This table covers 6 crystals of space group P6_422. Its columns give the transverse speed of sound, Young's modulus and lattice parameter c. The numbers come from r2SCAN calculations run in the unnamed plane-wave code.

```
crystal,transverse speed of sound (km/s),Young's modulus (GPa),c (Å)
WPb2,1.556,97.45,7.5639
WSn2,2.541,197.57,7.4771
WSi2,4.075,403.87,6.6097
NbSi2,5.179,357.53,6.5791
TaSi2,4.151,371.83,6.5543
VSi2,5.857,379.46,6.3204
```

Which crystal has the highest transverse speed of sound? The answer is VSi2, with 5.857 km/s. The lowest transverse speed of sound is found for WPb2, with 1.556 km/s. There is a tendency in the table. Crystals with a higher transverse speed of sound generally show a smaller lattice parameter c. It holds for most crystals, but not necessarily for all. Be careful with this trend. For NbSi2, the transverse speed of sound is 5.179 km/s and the lattice parameter c is 6.5791 Å. For TaSi2, the transverse speed of sound is 4.151 km/s and the lattice parameter c is 6.5543 Å. Here the higher transverse speed of sound comes with a lattice parameter c that is larger. Now split the table into two groups. 3 crystals contain tungsten. Their mean transverse speed of sound is 2.724 km/s. The remaining crystals have a mean transverse speed of sound of 5.062 km/s.